A table of lattice parameter c, elastic constant C11 and Poisson's ratio for crystals of the WC type

Collected here are 18 crystals of the WC type together with their lattice parameter c, elastic constant C11 and Poisson's ratio, as calculated in VASP with PBEsol. Only the mean atomic mass is not a calculated result. It is obtained from the formula.

\begin{tabular}{lrrrr}
\hline
crystal & c (Å) & C11 (GPa) & mean atomic mass (u) & Poisson's ratio \\
\hline
HfSe & 3.5915 & 209 & 129 & 0.2505 \\
ZrSe & 3.6020 & 190 & 85 & 0.2470 \\
NiPd & 4.1735 & 299 & 83 & 0.3583 \\
NbP & 3.3204 & 280 & 62 & 0.2513 \\
VSe & 3.2240 & 246 & 65 & 0.2294 \\
YNb & 5.2342 & 108 & 91 & 0.3873 \\
CuAg & 4.3427 & 190 & 86 & 0.3595 \\
NbN & 2.8556 & 604 & 53 & 0.2245 \\
WSi & 3.5035 & 306 & 106 & 0.2833 \\
MoC & 2.8072 & 658 & 54 & 0.2185 \\
WGe & 3.5827 & 288 & 128 & 0.2846 \\
TiSe & 3.3592 & 200 & 63 & 0.2165 \\
NbC & 2.8584 & 478 & 52 & 0.3362 \\
LiMg & 5.0323 & 42 & 16 & 0.3394 \\
ZrS & 3.4285 & 230 & 62 & 0.2451 \\
VN & 2.6235 & 669 & 32 & 0.1932 \\
NbAs & 3.4722 & 244 & 84 & 0.2453 \\
WC & 2.8307 & 736 & 98 & 0.2095 \\
\hline
\end{tabular}

Crystals with a higher Poisson's ratio tend to have a larger lattice parameter c as well. One exception is NbC, which has a higher Poisson's ratio than ZrSe (0.3362 against 0.2470) but a smaller lattice parameter c (2.8584 Å against 3.6020 Å). NbP and NbAs likewise break the trend: NbP has the higher Poisson's ratio (0.2513 against 0.2453), yet its lattice parameter c of 3.3204 Å is smaller than the 3.4722 Å found for NbAs.